The table lists the volume per atom and density of 13 crystals of space group Fmm2, calculated with LDA in VASP. The mean atomic mass follows from the formula alone and was not calculated.

```json
[
  {"crystal": "Al3InSb2As2", "volume per atom (Å³)": 26.6, "mean atomic mass (u)": 73.6, "density (g/cm³)": 4.593},
  {"crystal": "Zn2GeSe2S2", "volume per atom (Å³)": 21.4, "mean atomic mass (u)": 60.8, "density (g/cm³)": 4.711},
  {"crystal": "Zn2AlAgS2O2", "volume per atom (Å³)": 15.2, "mean atomic mass (u)": 45.2, "density (g/cm³)": 4.953},
  {"crystal": "SiGe5Sn2", "volume per atom (Å³)": 24.9, "mean atomic mass (u)": 78.6, "density (g/cm³)": 5.245},
  {"crystal": "AlIn3Sb2As2", "volume per atom (Å³)": 29.2, "mean atomic mass (u)": 95.6, "density (g/cm³)": 5.445},
  {"crystal": "CoCu2SnSe4", "volume per atom (Å³)": 21.0, "mean atomic mass (u)": 77.6, "density (g/cm³)": 6.129},
  {"crystal": "In4TeSe2S", "volume per atom (Å³)": 26.1, "mean atomic mass (u)": 97.1, "density (g/cm³)": 6.188},
  {"crystal": "Li6Zn2Ni6GeSn", "volume per atom (Å³)": 11.6, "mean atomic mass (u)": 44.7, "density (g/cm³)": 6.426},
  {"crystal": "Li6Zn2Pd6GeSn", "volume per atom (Å³)": 13.7, "mean atomic mass (u)": 62.6, "density (g/cm³)": 7.579},
  {"crystal": "Li6Zn2Pt6GeSn", "volume per atom (Å³)": 13.9, "mean atomic mass (u)": 95.9, "density (g/cm³)": 11.426},
  {"crystal": "Fe2CoPtB2", "volume per atom (Å³)": 9.3, "mean atomic mass (u)": 64.6, "density (g/cm³)": 11.546},
  {"crystal": "Li6Zn2Ir6GeSn", "volume per atom (Å³)": 13.3, "mean atomic mass (u)": 94.8, "density (g/cm³)": 11.815},
  {"crystal": "MnCo2Ni2W3", "volume per atom (Å³)": 11.9, "mean atomic mass (u)": 105.2, "density (g/cm³)": 14.626}
]
```

In most cases, the density is lower where the volume per atom is larger. The tendency does not hold for In4TeSe2S relative to Zn2AlAgS2O2: with 26.1 Å³ against 15.2 Å³, In4TeSe2S has the larger volume per atom, but its density of 6.188 g/cm³ is higher than that of Zn2AlAgS2O2, 4.953 g/cm³. In4TeSe2S has more volume per atom than Zn2AlAgS2O2 and is nonetheless denser. The explanation is its higher mean atomic mass, 97.1 u against 45.2 u, since density is the mean atomic mass over the volume per atom. Averaged over the 3 crystals that contain indium, the volume per atom is 27.3 Å³. For the remaining crystals, the mean is 15.6 Å³.